We report the calculated maximum shift of a host atom and defect formation energy of 17 oxygen interstitials. All values come from SevenNet-l3i5 runs in SevenNet.

| crystal | crystal structure | defect | max. shift of a host atom (Å) | defect formation energy (eV) |
|---|---|---|---|---|
| PdPtSi2 | Pmn2_1 | O interstitial, cell of 33 atoms | 0.66 | -0.9 |
| AlInO3 | R32 | O interstitial, cell of 41 atoms | 0.73 | 1.8 |
| Sn | fcc | O interstitial, cell of 28 atoms | 0.20 | -1.7 |
| MgZnAl4O8 | F-43m | O interstitial, cell of 29 atoms | 0.79 | 2.8 |
| ZnCdO2 | Pmm2 | O interstitial, +1% biaxial strain in the (100) plane, cell of 33 atoms | 0.82 | 1.2 |
| SiGe5N8 | Pm | O interstitial, cell of 29 atoms | 0.48 | 1.1 |
| CuS2 | Pa-3 | O interstitial, cell of 25 atoms | 0.49 | -0.3 |
| TaSiAs | P4/nmm | O interstitial, cell of 25 atoms | 0.28 | -0.9 |
| Mg3P2 | P-3m1 | O interstitial, cell of 31 atoms | 0.57 | -2.4 |
| InAg3 | Cu3Au type | O interstitial, cell of 33 atoms | 0.24 | -0.5 |
| MgZn5O6 | P3m1 | O interstitial, cell of 37 atoms | 0.81 | 1.9 |
| MgZn2O3 | P3m1 | O interstitial, cell of 37 atoms | 0.74 | 1.7 |
| La2Ti2O7 | Cmc2_1 | O interstitial, cell of 45 atoms | 0.74 | 1.1 |
| CaAlF5 | C2/c | O interstitial, cell of 29 atoms | 1.38 | 2.9 |
| Ta6CN2 | P312 | O interstitial, cell of 28 atoms | 0.09 | -2.4 |
| Mg3ZnO4 | R-3m | O interstitial, cell of 33 atoms | 0.55 | 2.5 |
| Cu6SnO8 | Fm-3m | O interstitial, cell of 31 atoms | 0.24 | 0.7 |

The mean defect formation energy is 2.5 eV among the 3 crystals that contain aluminium and 0.1 eV among the others. Crystals with a larger maximum shift of a host atom tend to have a higher defect formation energy as well. The O interstitial in Mg3P2 departs from this trend: its maximum shift of a host atom of 0.57 Å exceeds the 0.24 Å of the O interstitial in Cu6SnO8, yet its defect formation energy of -2.4 eV is lower than the 0.7 eV of the O interstitial in Cu6SnO8. A further exception is the O interstitial in La2Ti2O7: its maximum shift of a host atom is larger than that of the O interstitial in Mg3ZnO4 (0.74 Å against 0.55 Å), yet its defect formation energy is lower (1.1 eV against 2.5 eV).

All defects are neutral, and their energies refer to atoms exchanged with the pure elements.